**Calculated lattice parameter a, effective hole mass and effective electron mass for crystals of space group P3m1 that contain iodine**

Below are lattice parameter a, effective hole mass and effective electron mass for 6 crystals of space group P3m1 that contain iodine. They come from calculations with PBE+D3(BJ), carried out in Quantum ESPRESSO 7.5.

| crystal | a (Å) | hole mass (mₑ) | electron mass (mₑ) |
|---|---|---|---|
| Mg2IBr3 | 3.907 | 0.585 | 0.29 |
| CaPb2I6 | 4.507 | 0.891 | 0.35 |
| Pb2I3Br | 4.521 | 1.076 | 0.40 |
| Sn2I3Br | 4.425 | 1.057 | 0.38 |
| Li4I3Cl | 4.401 | 1.103 | 0.39 |
| Sb2Te2ICl | 4.186 | 0.560 | 0.19 |

Pb2I3Br has the largest lattice parameter a here, at 4.521 Å, and Mg2IBr3 the smallest, at 3.907 Å. Broadly, a larger effective electron mass comes with a larger lattice parameter a in this table, although the pattern is not strict. Compare Li4I3Cl and CaPb2I6: effective electron mass 0.39 mₑ and 0.35 mₑ, lattice parameter a 4.401 Å and 4.507 Å. Here the crystal with the larger effective electron mass has the smaller lattice parameter a, against the trend.